Crystals of two elements compared by volume per atom and density

Calculations with SCAN in GPAW provide the volume per atom and density of the 6 crystals of two elements shown in the table below.

\begin{tabular}{lrr}
\hline
crystal & volume per atom (Å³) & density (g/cm³) \\
\hline
IrRu (WC type) & 13.6 & 17.955 \\
Al3Ni (Pmmm) & 13.7 & 4.216 \\
ZnS (rock salt) & 16.1 & 5.024 \\
Li3Zn (Fm-3m) & 16.2 & 2.203 \\
CaPb (P4/mmm) & 29.3 & 7.012 \\
AgI (zinc blende) & 35.3 & 5.518 \\
\hline
\end{tabular}

- No clear relation between the volume per atom and the density is evident in this table.
- For any crystal, dividing the mean atomic mass by the volume per atom yields the density. In units of u and Å³, the result is multiplied by 1.6605 to express it in g/cm³.
- The volume per atom ranges from 13.6 Å³ for IrRu to 35.3 Å³ for AgI.